The table below listed the effective electron mass and band gap of 7 crystals that contain gallium, all calculated with PBE+D3(BJ) in CP2K. The structures used here had first been relaxed with a different method, PBE.

| crystal | structure | electron mass (mₑ) | band gap (eV) |
|---|---|---|---|
| Al8GaInSb10 | Cm | 0.07 | 0.8 |
| Ga2Cd3GeO8 | Cm | 0.13 | 0.3 |
| ZnGa2Cd2GeO8 | Cm | 0.15 | 0.6 |
| Zn2Ga2CdGeO8 | Cm | 0.16 | 0.6 |
| AlGaO3 | Cm | 0.31 | 2.9 |
| Cs3GaP2 | C2/c | 0.33 | 1.1 |
| Li2GaInO4 | C222_1 | 0.38 | 2.3 |

On the whole, the band gap was larger where the effective electron mass was larger. For ZnGa2Cd2GeO8 compared with Al8GaInSb10, the tendency was reversed. The effective electron mass was 0.15 mₑ against 0.07 mₑ, while the band gap was 0.6 eV against 0.8 eV, so ZnGa2Cd2GeO8 had the larger effective electron mass and still the smaller band gap.

Of all entries, Li2GaInO4 had the largest effective electron mass (0.38 mₑ) and Al8GaInSb10 the smallest effective electron mass (0.07 mₑ). Taking only the 3 crystals that contain cadmium, we obtained a mean effective electron mass of 0.15 mₑ, compared with 0.27 mₑ for all others. Calculations of this kind did not show whether all of these crystals can be made, and some of them exist only on paper.